A look at ionisation energy, band gap and electron affinity in films with (110) faces

Here 11 films with (110) faces are set side by side by their ionisation energy, band gap and electron affinity. Every value was computed with HSE06@PBE using GPAW. Before these calculations, the crystal structures had been relaxed with a different method, PBEsol.

| crystal | crystal structure | film | ionisation energy (eV) | band gap (eV) | electron affinity (eV) |
|---|---|---|---|---|---|
| BAs(110) | zinc blende | 11.8 Å | 5.5 | 0.91 | 4.54 |
| Zn5Se3O2(110) | – | 10 Å, O at the surface | 5.9 | 1.37 | 4.55 |
| GaAlP2(110) | I-42d | 7.7 Å | 6.0 | 2.01 | 4.03 |
| Si(110) | C2/m | 10.2 Å, H-capped | 5.2 | 2.04 | 3.19 |
| AgCl(110) | rock salt | 9.6 Å | 6.6 | 2.39 | 4.20 |
| SiC(110) | zinc blende | 10.8 Å, H-capped | 5.7 | 2.75 | 2.94 |
| GaN(110) | zinc blende | 8.1 Å | 6.6 | 2.75 | 3.89 |
| C(110) | diamond | 3.8 Å, H-capped | 4.5 | 3.58 | 0.91 |
| NaBr(110) | rock salt | 12.5 Å | 6.8 | 4.80 | 2.03 |
| CsCl(110) | CsCl type | 17.3 Å | 6.4 | 5.68 | 0.76 |
| HfSiO4(110) | I4_1/amd | 7.0 Å | 9.1 | 6.08 | 3.05 |

The electron affinity and the band gap tend to pull in opposite directions: where the electron affinity is larger, the band gap is usually smaller. Not every crystal follows suit. Although HfSiO4(110) exceeds C(110) in electron affinity, with 3.05 eV against 0.91 eV, its band gap of 6.08 eV is larger than that of C(110), which is 3.58 eV. The largest electron affinity in the table belongs to Zn5Se3O2(110), at 4.55 eV, while CsCl(110) sits at the other end with 0.76 eV.